**Density and volume per atom for a set of crystals of space group P-43m**

Below, 18 crystals of space group P-43m are listed together with their density and volume per atom. All values were computed in VASP 6.6.1 with PBE.

```
crystal   density (g/cm³)  volume per atom (Å³)
Be7S                 1.27                 15.55
Si4BN3               3.30                 10.40
Zn3S4                3.62                 21.25
Ti4B                 3.97                 16.93
RuMoB4               4.04                 16.44
RuSi4                4.11                 17.23
Ga4P3N               4.38                 18.30
ZnBe3Se4             4.41                 19.20
Zr3SN4               4.63                 16.23
Ge7I                 4.63                 28.49
SiAs4                4.97                 21.92
AlIn3As4             4.98                 27.95
InB3As4              5.30                 17.51
GaSe4                5.36                 23.89
Zn3CdTe4             5.47                 31.07
Cd4Sn                6.27                 30.12
Ga4Bi3P              6.50                 29.94
Te4O                 7.09                 24.65
```

No crystal in the table exceeds the volume per atom of Zn3CdTe4 (31.07 Å³), and none falls below that of Si4BN3 (10.40 Å³). Density and volume per atom are positively correlated in this set: crystals whose density is higher mostly have a larger volume per atom.

This does not apply to every pair. Zr3SN4 has a higher density than Zn3S4 (4.63 g/cm³ and 3.62 g/cm³) and nevertheless a smaller volume per atom (16.23 Å³ and 21.25 Å³). The density is the mean atomic mass divided by the volume per atom. With the mass in u and the volume in Å³, multiplying by 1.6605 gives the density in g/cm³. Separating the 4 crystals that contain boron from the others gives mean volumes per atom of 15.32 Å³ and 23.27 Å³, respectively.